Effective hole mass, density and minimum direct gap in crystals that contain oxygen

Here we compare 6 crystals that contain oxygen. We calculate their effective hole mass, density and minimum direct gap with SOGGA11, using VASP.

| crystal | hole mass (mₑ) | density (g/cm³) | minimum direct gap (eV) |
|---|---|---|---|
| CaAlBiO (P6_3mc) | 0.181 | 5.13 | 1.001 |
| CaAlSbO (P6_3mc) | 0.280 | 3.74 | 1.612 |
| Sr2TiO4 (I4/mmm) | 1.808 | 4.76 | 2.147 |
| CaTiO3 (I4/mcm) | 1.930 | 3.90 | 2.312 |
| CaAlAsO (P6_3mc) | 0.324 | 3.39 | 2.631 |
| CaAlPO (P6_3mc) | 0.398 | 2.60 | 2.965 |

The minimum direct gap and the density mostly move in opposite directions in this table. Sr2TiO4 and CaAlSbO break the tendency. The minimum direct gap is larger for Sr2TiO4 (2.147 eV, against 1.612 eV), while the density is higher for Sr2TiO4 (4.76 g/cm³, against 3.74 g/cm³). The series CaAlPO 2.60 g/cm³, CaAlAsO 3.39 g/cm³, CaAlSbO 3.74 g/cm³, CaAlBiO 5.13 g/cm³ changes one element down a group, and the density grows with each step.